## Log entry: surface energy and mean nearest-neighbour distance of films with (11-20) faces

The table below lists surface energy and mean nearest-neighbour distance for 13 films with (11-20) faces, all calculated with EAM in LAMMPS.

```
crystal          crystal structure    film  surface energy (J/m²)  mean nearest-neighbour distance (Å)
Al3Ni2(11-20)                P-3m1   4.0 Å                  1.595                                 2.46
Al2CuAg(11-20)                 R3m   8.6 Å                  1.212                                 2.66
Cu3Au(11-20)                  R-3m   5.4 Å                  1.553                                 2.50
AgW2(11-20)              CdI2 type   4.6 Å                  1.600                                 2.71
Ni6Pt(11-20)                  R-3m   5.1 Å                  2.170                                 2.47
Co2Ni2Pt(11-20)                R3m   6.4 Å                  2.308                                 2.48
AlNi(11-20)                   R-3m   8.1 Å                  1.720                                 2.47
CoAg(11-20)                WC type   6.8 Å                  1.287                                 2.54
NiCu(11-20)                   R-3m   8.6 Å                  2.783                                 2.49
TiAl(11-20)                WC type   7.1 Å                  1.257                                 2.76
Al3Ni(11-20)                  R-3m   7.0 Å                  1.294                                 2.55
CoCu(11-20)                   R-3m   3.7 Å                  2.031                                 2.47
AlAg(11-20)                WC type  10.2 Å                  1.119                                 2.77
```

Of all crystals in the table, AlAg(11-20) has the largest mean nearest-neighbour distance (2.77 Å) and Al3Ni2(11-20) the smallest mean nearest-neighbour distance (2.46 Å). There is a general tendency for a larger mean nearest-neighbour distance to come with a lower surface energy. Not every pair follows it. For NiCu(11-20) the mean nearest-neighbour distance is 2.49 Å and for Al3Ni2(11-20) it is 2.46 Å, but the surface energy of NiCu(11-20) (2.783 J/m²) is higher than that of Al3Ni2(11-20) (1.595 J/m²).